We ran PBEsol calculations in the unnamed code for 17 films with (110) faces. The table gives the resulting surface energy and density of states near the Fermi level for each of them.

```
crystal        crystal structure    film  surface energy (J/m²)  DOS within 0.2 eV of the Fermi level (states/eV per atom)
NbVN2(110)                Cmc2_1   7.9 Å                   3.28                                                       0.66
V8Au(110)                 I4/mmm  12.5 Å                   3.28                                                       1.36
Nb4WMo5(110)              P4/mmm   6.8 Å                   3.07                                                       1.20
TiN(110)               rock salt  17.8 Å                   3.01                                                       0.42
Hf6C5(110)                  C2/m  14.0 Å                   2.95                                                       0.36
Ta5CoMo4(110)             P4/mmm   9.0 Å                   2.85                                                       0.84
Nb8Au(110)                I4/mmm   6.8 Å                   2.76                                                       1.29
Ni(110)                      fcc  18.4 Å                   2.70                                                       1.69
MoB4(110)                   Immm  12.6 Å                   2.27                                                       0.21
ZrTiSi4(110)                F222   4.3 Å                   2.01                                                       0.44
TiSiGe(110)                 Fdd2  10.6 Å                   1.83                                                       0.50
HfTaNbC3(110)               I4mm   9.0 Å                   1.70                                                       0.24
AlNiCu(110)                 I4mm  12.3 Å                   1.65                                                       0.45
AgAu5(110)                  C2/m   5.4 Å                   1.27                                                       0.26
ErYCu2(110)              Heusler   4.8 Å                   1.07                                                       2.20
PdSe2(110)                  Pa-3   9.0 Å                   0.67                                                       0.56
PaSO(110)           half-Heusler   4.2 Å                  −0.09                                                       1.94
```

There is no clear link between the surface energy and the density of states near the Fermi level in these results.